Using VASP with PBEsol, we calculated the c-axis Drude plasma energy, bulk modulus and basal-plane product of resistivity and mean free path of 11 crystals of space group P3m1. The table summarises these values.

```
crystal    c-axis Drude plasma energy (eV)  bulk modulus (GPa)  basal-plane product of resistivity and mean free path (×10⁻¹⁶ Ω m²)
TaNbC                                  3.2              253.87                                                                28.23
Ga2SbAsN2                              0.6               90.35                                                                24.32
In3NiAg                                4.6               86.13                                                                14.58
Ta2VMoC2                               4.3              262.69                                                                13.55
TaNbGe                                 4.8              169.08                                                                13.27
NbW2CN2                                3.8              376.33                                                                12.03
GaAuPdSb                               5.6              113.15                                                                11.66
AgPdSnSb                               5.1               89.31                                                                10.13
WMoSiB                                 5.3              256.39                                                                 9.76
Ta3MoN2                                5.2              287.16                                                                 9.40
CuPdSnSb                               6.0              105.21                                                                 9.08
```

NbW2CN2 has the highest bulk modulus of the table, 376.33 GPa. At the other end is In3NiAg, with 86.13 GPa. In this table, the bulk modulus and the basal-plane product of resistivity and mean free path show no clear relation to each other. The 3 crystals that contain carbon have a mean bulk modulus of 297.63 GPa, while the others have a mean of 149.60 GPa.